This screening covers 11 point defects in crystals that contain gallium. For each crystal, the outward shift of the neighbours and maximum shift of a host atom were computed at the PBE level using the unnamed plane-wave code.

```
crystal      crystal structure                                                                                         defect  mean outward shift of neighbours (Å)  max. shift of a host atom (Å)
AlGaIn2Sb4                  Cm                                     Sb vacancy (next to 1 Al, 2 Ga and 1 In), cell of 31 atoms                                 −0.25                          1.249
Ga2CdSe4                   I-4                                                     Ga vacancy (site 1 of 2), cell of 34 atoms                                 −0.53                          0.810
AlGa3Sb2P2                  Cm                                           Sb vacancy (next to 2 Al and 2 Ga), cell of 31 atoms                                 −0.20                          0.695
Ga2SbAs                  P-4m2                                                                   Sb vacancy, cell of 31 atoms                                 −0.49                          0.691
GaAlSb2                    R3m                                           Sb vacancy (next to 1 Al and 3 Ga), cell of 27 atoms                                 −0.13                          0.653
Al2Ga3As5                  R3m                                                     As vacancy (site 3 of 5), cell of 39 atoms                                 −0.17                          0.499
AlGa2In3As6                 Cm                                                     Ga vacancy (site 2 of 2), cell of 35 atoms                                 −0.20                          0.454
Ga3As2P                   P3m1  Ga vacancy (next to 1 As and 3 P), +0.5% biaxial strain in the (0001) plane, cell of 23 atoms                                 −0.13                          0.298
GaInSbP                 P222_1                                                            In-on-Sb antisite, cell of 32 atoms                                 −0.01                          0.214
Ti6GaPb                  P-6m2                                              Ga-on-Ti antisite (site 1 of 2), cell of 24 atoms                                 −0.01                          0.141
Ga4SbAsP2                  R3m                                                             P-on-As antisite, cell of 32 atoms                                 −0.06                          0.067
```

Crystals with a larger outward shift of the neighbours tend to have a smaller maximum shift of a host atom. The trend is not strict. The trend does not hold for the Sb vacancy in GaAlSb2 and the Ga vacancy in AlGa2In3As6. The Sb vacancy in GaAlSb2 has a larger outward shift of the neighbours than the Ga vacancy in AlGa2In3As6 (−0.13 Å and −0.20 Å). Its maximum shift of a host atom of 0.653 Å is still larger than the 0.454 Å of the Ga vacancy in AlGa2In3As6.